### Minimum direct gaps across crystals of space group R32 that contain oxygen

For 10 crystals of space group R32 that contain oxygen, the minimum direct gaps were calculated with PBEsol. The calculations were run in GPAW 26.7.0, and the results are collected in the table below. Structural relaxation preceded these calculations and was done with PBE. Unlike the other columns, the mean atomic mass comes from the formula alone.

| crystal | mean atomic mass (u) | minimum direct gap (eV) |
|---|---|---|
| CdSiO3 | 37.7 | 1.98 |
| RbBe2BO3F2 | 22.3 | 5.86 |
| GaInO3 | 46.5 | 1.52 |
| HfCdO3 | 67.8 | 2.40 |
| LuScO3 | 53.6 | 4.29 |
| SrSc2SnO6 | 39.2 | 1.35 |
| CaZrAl2O6 | 28.1 | 3.63 |
| KBe2BO3F2 | 17.1 | 5.96 |
| CsBe2BO3F2 | 27.5 | 5.85 |
| AlInO3 | 38.0 | 2.53 |

Where the minimum direct gap is larger, the mean atomic mass is mostly lower. LuScO3 and CdSiO3 run against this tendency. LuScO3 has the larger minimum direct gap (4.29 eV against 1.98 eV), yet its mean atomic mass is higher (53.6 u against 37.7 u). HfCdO3 and SrSc2SnO6 likewise do not follow the tendency. With 2.40 eV, HfCdO3 has a larger minimum direct gap than SrSc2SnO6, which reaches 1.35 eV. The mean atomic mass of HfCdO3 is nonetheless higher, at 67.8 u against 39.2 u. The minimum direct gap ranges from 1.35 eV for SrSc2SnO6 to 5.96 eV for KBe2BO3F2.